Below are the minimum direct gap, electron affinity and ionisation energy of 11 films that contain oxygen, each calculated with HISS using the unnamed code. The crystal structures were relaxed beforehand with HSE06.

```
crystal        crystal structure    film  minimum direct gap (eV)  electron affinity (eV)  ionisation energy (eV)
Ba3ZnN2O(110)             P4/mmm  11.5 Å                     1.65                    1.32                    2.97
Li2O(311)           antifluorite   9.7 Å                     4.72                    1.11                    5.62
Ti3Pb2O8(110)               C2/m  10.6 Å                     4.70                    2.28                    6.64
Zn2GaNO2(100)             Cmc2_1  14.4 Å                     3.59                    3.15                    6.75
TeO2(100)             P2_12_12_1  10.7 Å                     4.62                    3.36                    7.86
Ag2SeO4(001)                Fddd  15.7 Å                     3.43                    4.59                    7.99
TiZnO3(10-11)                R-3  12.5 Å                     5.49                    2.95                    8.39
BaMoO4(001)               I4_1/a  12.6 Å                     6.35                    2.33                    8.68
BeO(101)                P4_2/mnm   9.3 Å                     8.00                    1.09                    9.09
ScVO4(001)                I4_1/a  10.6 Å                     4.87                    4.78                    9.63
GeO2(101)               P4_12_12   8.2 Å                     6.33                    4.25                   10.55
```

On the whole, the ionisation energy follows the minimum direct gap: a larger minimum direct gap mostly comes with a higher ionisation energy. Compare Li2O(311) with Ag2SeO4(001): Li2O(311) has the larger minimum direct gap (4.72 eV versus 3.43 eV), but an ionisation energy (5.62 eV) that is lower than that of Ag2SeO4(001) (7.99 eV). Mean minimum direct gap: 3.58 eV for the 3 crystals that contain zinc, 5.38 eV for all others.